Using GPAW 26.7.0 with PBE, we calculated the maximum gap near the Fermi level and maximum atomic spin moment of 15 point defects in crystals that contain zinc. The table summarizes the values.

```
crystal    crystal structure                                            defect  max. gap near the Fermi level (eV)  max. spin moment of an atom (μB)
ScZnInO4                Imma                      In vacancy, cell of 27 atoms                                 2.2                              0.26
Zn2SiGeN4                 Pc         N vacancy (site 2 of 4), cell of 31 atoms                                 1.5                              0.14
MgZnSe2                 P3m1                 Mg interstitial, cell of 37 atoms                                 1.4                              0.00
TiZnCl2O2                  –                  S-doped, sheet, cell of 24 atoms                                 1.4                              0.45
MgZn4O5                   Cm        Zn vacancy (site 4 of 4), cell of 29 atoms                                 1.3                              0.18
ZnAl2Se4                 I-4                        Ge-doped, cell of 35 atoms                                 1.2                              0.12
ZnSnO3                   R32                        Al-doped, cell of 40 atoms                                 1.2                              0.06
Zn2SeS                   R3m                  H interstitial, cell of 29 atoms                                 1.1                              0.18
ZnIn2S4               spinel               Zn-on-In antisite, cell of 28 atoms                                 1.0                              0.07
ZnCdSn2O6                 R3        Sn vacancy (site 1 of 2), cell of 39 atoms                                 0.9                              0.31
ZnTe             zinc blende               Zn-on-Te antisite, cell of 32 atoms                                 0.8                              0.19
ZnSe                wurtzite  5.56% Fe, +2% biaxial strain in the (0001) plane                                 0.7                              3.17
ZnCdTe2                  R3m                                            25% Mn                                 0.6                              4.12
ZnO                 wurtzite                         N-doped, cell of 36 atoms                                 0.6                              0.14
Sr2ZnP2                 Ibam                        Si-doped, cell of 30 atoms                                 0.4                              0.15
```

There is no clear connection between the maximum gap near the Fermi level and the maximum atomic spin moment of these crystals.